## Crystals of the Cu3Au type: density of states near the Fermi level and Fermi velocity

We calculated the density of states near the Fermi level and Fermi velocity of 11 crystals of the Cu3Au type. The method was LDA, and the program was SIESTA 5.4.2. All calculations start from structures that PBEsol had already relaxed.

| crystal | DOS within 0.2 eV of the Fermi level (states/eV per atom) | mean Fermi velocity (×10⁵ m/s) |
|---|---|---|
| FePt3 | 1.209 | 3.036 |
| Zr3Al | 0.720 | 3.396 |
| FeNi3 | 0.768 | 2.854 |
| ScPt3 | 0.670 | 4.020 |
| Ag3Au | 0.254 | 11.145 |
| VPd3 | 1.132 | 2.278 |
| CrRh3 | 0.913 | 4.932 |
| InSn3 | 0.544 | 9.246 |
| InCd3 | 0.330 | 14.823 |
| MnNi3 | 1.249 | 2.058 |
| AlNi3 | 1.079 | 2.149 |

Crystals with a higher Fermi velocity tend to have a lower density of states near the Fermi level. The trend is not strict. An example against the trend is FePt3. Its Fermi velocity of 3.036 ×10⁵ m/s exceeds the 2.149 ×10⁵ m/s of AlNi3. Its density of states near the Fermi level of 1.209 states/eV per atom is nonetheless higher than that of AlNi3, which is 1.079 states/eV per atom. Of all crystals listed, MnNi3 has the highest density of states near the Fermi level (1.249 states/eV per atom). Ag3Au has the lowest density of states near the Fermi level (0.254 states/eV per atom). The mean density of states near the Fermi level is 1.032 states/eV per atom for the 3 crystals that contain nickel. It is 0.722 states/eV per atom for all other crystals listed.